### Maximum shift of a host atom and outward shift of the neighbours in zinc vacancies, computed values

The table lists 8 zinc vacancies. For each one it gives the maximum shift of a host atom and outward shift of the neighbours. All values were calculated with Stillinger-Weber in LAMMPS.

```
crystal,crystal structure,defect,max. shift of a host atom (Å),mean outward shift of neighbours (Å)
ZnHg2Te3,Cm,"Zn vacancy (site 1 of 2), cell of 23 atoms",0.51,-0.433
Zn4HgTe5,R3m,"Zn vacancy (site 4 of 4), cell of 29 atoms",0.44,-0.398
Zn3HgS4,P-4m2,"Zn vacancy (site 1 of 2), +1.2% biaxial strain in the (001) plane, cell of 31 atoms",0.38,-0.333
Zn3Cd2S5,R3m,"Zn vacancy (site 1 of 3), cell of 29 atoms",0.35,-0.329
ZnCd2HgS4,P3m1,"Zn vacancy, cell of 31 atoms",0.66,-0.199
Zn2TeS,P-4m2,"Zn vacancy, cell of 31 atoms",0.33,-0.074
Zn4TeSe3,P-43m,"Zn vacancy, cell of 31 atoms",0.13,0.003
Zn4CdSeS4,R3m,"Zn vacancy (site 1 of 4), cell of 29 atoms",0.11,0.065
```

The maximum shift of a host atom is largest for the Zn vacancy in ZnCd2HgS4 (0.66 Å) and smallest for the Zn vacancy in Zn4CdSeS4 (0.11 Å). As a rule, a larger maximum shift of a host atom comes with a smaller outward shift of the neighbours. There may be exceptions.

The trend is not strict. For the Zn vacancy in ZnCd2HgS4 the maximum shift of a host atom is 0.66 Å, for the Zn vacancy in Zn4HgTe5 it is 0.44 Å. So the Zn vacancy in ZnCd2HgS4 has the larger maximum shift of a host atom. But the outward shift of the neighbours of the Zn vacancy in ZnCd2HgS4 (-0.199 Å) is larger than that of the Zn vacancy in Zn4HgTe5 (-0.398 Å). 4 crystals in the table contain mercury. Their mean maximum shift of a host atom is 0.50 Å. For the others, the mean is 0.23 Å.